Table of computed band gap on the k-point mesh, formation energy and maximum atomic spin moment for crystals that contain lithium

We compute the band gap on the k-point mesh, formation energy and maximum atomic spin moment of 10 crystals that contain lithium with PBE+U, using VASP 6.6.1, and collect the results in the table below. Zero stands for any gap under 0.1 eV.

| crystal | gap on the k-point mesh (eV) | formation energy (eV/atom) | max. spin moment of an atom (μB) |
|---|---|---|---|
| Li3MgV8O16 (Cm) | 0.8 | −2.552 | 1.94 |
| Rb2LiGdCl6 (Fm-3m) | 4.8 | −2.484 | 6.85 |
| Li2TaMn3O8 (R-3m) | 0.5 | −2.397 | 3.88 |
| Li4Mn3CrO8 (P-1) | 1.4 | −2.219 | 3.83 |
| NaLiCrO3 (P1) | 1.0 | −2.118 | 2.14 |
| Na3LiCr2O6 (C2/m) | 1.0 | −2.070 | 2.15 |
| Li2NbNi3O8 (P6_3mc) | 0.0 | −1.798 | 1.40 |
| LiMn2SbO6 (P4mm) | 0.0 | −1.722 | 3.19 |
| LiEuGe2 (Pnma) | 0.0 | −0.547 | 6.73 |
| Li5EuIn (Pnma) | 0.0 | −0.141 | 6.79 |

A larger band gap on the k-point mesh mostly goes with a lower formation energy in this set. The trend does not hold for Li4Mn3CrO8 and Li3MgV8O16. Although the band gap on the k-point mesh of Li4Mn3CrO8 is larger (1.4 eV against 0.8 eV), its formation energy is higher (−2.219 eV/atom against −2.552 eV/atom).